**Calculated volume per atom and density of crystals of three elements**

For 11 crystals of three elements, the volume per atom and density were calculated with PET-OMAD-S. The calculations were run in UPET 0.3.1, and the results are collected in the table. The mean atomic mass column is obtained from the formula alone, not from the calculations.

```
crystal	structure	volume per atom (Å³)	density (g/cm³)	mean atomic mass (u)
YScPb	I4/mmm	26.4	7.2	114
KSnI3	cubic perovskite	45.3	3.9	108
CuAgRu2	P2/m	13.7	11.3	93
KCu4As2	R-3m	17.5	6.0	63
WSnO4	Cmmm	11.9	8.5	61
Sc2TeS2	Immm	24.1	3.9	56
Lu2Sc3N5	Immm	11.8	7.8	55
V6SbN2	P312	13.0	6.4	51
Ca4S3O	Pm-3m	20.5	2.8	34
Sc2BN3	P3m1	11.6	3.4	24
Li2BC2	I4/mmm	9.5	1.7	10
```

For KSnI3, a volume per atom of 45.3 Å³ is calculated, which is the largest in the table. The smallest volume per atom is that of Li2BC2, 9.5 Å³. In general, the mean atomic mass is higher where the volume per atom is larger.

This does not hold for every pair. Ca4S3O has a larger volume per atom than WSnO4 (20.5 Å³ against 11.9 Å³), but a lower mean atomic mass (34 u against 61 u). The mean volume per atom is 12.1 Å³ for the 3 crystals that contain nitrogen and 21.1 Å³ for all others.